The maximum zone-centre phonon frequency without LO shift, minimum direct gap and effective hole mass listed here for 9 crystals that contain zinc are calculated values (r2SCAN, the unnamed code).

```
crystal             max. phonon at Γ, no LO shift (cm⁻¹)  minimum direct gap (eV)  hole mass (mₑ)
ZnSiN2 (R3m)                                        1025                     1.16            0.68
Zn2TeSe (P3m1)                                       209                     1.01            0.28
Mg2Zn5Te6S (R3m)                                     314                     1.18            0.30
ZnSe (zinc blende)                                   204                     1.87            0.28
Zn2TeSe (I-42d)                                      209                     1.73            0.30
ZnO (P6_3mc)                                         563                     1.16            0.54
ZnO (P4_2/mnm)                                       590                     1.21            0.53
Zn6SnO8 (Fm-3m)                                      608                     1.74            0.84
Ca2ZnWO6 (I4/m)                                      860                     3.46            0.74
```

Averaged over the 3 crystals that contain selenium, the effective hole mass is 0.29 mₑ, against 0.60 mₑ for the rest. On the whole, the effective hole mass is larger for crystals whose maximum zone-centre phonon frequency without LO shift is higher. An exception: ZnSiN2 has a higher maximum zone-centre phonon frequency without LO shift than Zn6SnO8 (1025 cm⁻¹ against 608 cm⁻¹), yet its effective hole mass is smaller (0.68 mₑ against 0.84 mₑ).